## Computed static permittivity and elastic constant C44 of crystals that contain indium

This entry records static permittivity and elastic constant C44 of 7 crystals that contain indium. The values were calculated with PBEsol, using VASP 6.6.1.

| crystal | structure | static relative permittivity | C44 (GPa) |
|---|---|---|---|
| ZnIn2S4 | I-4 | 9.83 | 27.48 |
| Al2GaInN4 | P-42m | 10.09 | 132.90 |
| Zn2InPN4 | I-4 | 11.34 | 116.06 |
| ScGaIn2O6 | P-6m2 | 14.65 | 74.84 |
| GaInO3 | R3c | 14.87 | 65.67 |
| Sr2InPO6 | Fm-3m | 18.41 | 97.41 |
| ScAlInN3 | P3m1 | 33.78 | 112.37 |

The elastic constant C44 and the static permittivity did not follow each other in any clear way here.